Below you'll find work function, mean nearest-neighbour distance and surface energy for 8 films with (001) faces. These are calculated values (PBE, run in GPAW).

\begin{tabular}{lrrrrr}
\hline
crystal & crystal structure & film & work function (eV) & mean nearest-neighbour distance (Å) & surface energy (J/m²) \\
\hline
NiCu2Sn(001) & Cmcm & 6.5 Å & 4.54 & 2.61 & 1.01 \\
In(001) & I4/mmm & 4.6 Å & 3.89 & 3.28 & 0.45 \\
BaSn(001) & Cmcm & 14.2 Å & 2.95 & 3.30 & 0.48 \\
CoSi(001) & P2\_13 & 17.7 Å & 4.54 & 2.32 & 1.91 \\
RuGe(001) & P2\_13 & 9.8 Å & 4.56 & 2.48 & 1.61 \\
Au(001) & bcc & 8.3 Å & 4.89 & 2.84 & 1.03 \\
Ru2SiGe(001) & P2\_1 & 9.6 Å & 4.52 & 2.42 & 2.09 \\
AlCu(001) & Pmmn & 15.5 Å & 4.19 & 2.57 & 1.28 \\
\hline
\end{tabular}

As a rule, a higher surface energy goes along with a smaller mean nearest-neighbour distance in this table, though it doesn't hold for every pair. BaSn(001) doesn't fit that tendency. Its surface energy is higher than that of In(001) (0.48 J/m² against 0.45 J/m²), yet its mean nearest-neighbour distance is larger (3.30 Å against 3.28 Å). The highest surface energy here belongs to Ru2SiGe(001), at 2.09 J/m². The lowest surface energy belongs to In(001), at 0.45 J/m².